Calculation setup: HSE06, code unnamed. The table gives volume per atom and bulk modulus for 7 crystals that contain platinum. Unlike the other columns, mean atomic mass follows from the formula and was not calculated.

| crystal | mean atomic mass (u) | volume per atom (Å³) | bulk modulus (GPa) |
|---|---|---|---|
| CoPtH6 (R-3) | 32.5 | 7.233 | 49 |
| Cd8Cu3Pt (Pm-3m) | 107.1 | 21.081 | 62 |
| PtPb (NiAs type) | 201.1 | 22.019 | 112 |
| Fe2PtSi (F-43m) | 83.7 | 12.877 | 201 |
| PdPtSi (half-Heusler) | 109.9 | 15.228 | 203 |
| InPt7 (Fm-3m) | 185.0 | 15.595 | 246 |
| Pt4Mo (I4/m) | 175.3 | 14.998 | 295 |

The largest volume per atom in the table belongs to PtPb (22.019 Å³), the smallest to CoPtH6 (7.233 Å³). Crystals with a larger volume per atom tend to have a higher mean atomic mass as well, though not without exceptions. Cd8Cu3Pt and Pt4Mo do not fit the tendency. The volume per atom of Cd8Cu3Pt is larger (21.081 Å³ against 14.998 Å³), while its mean atomic mass is lower (107.1 u against 175.3 u).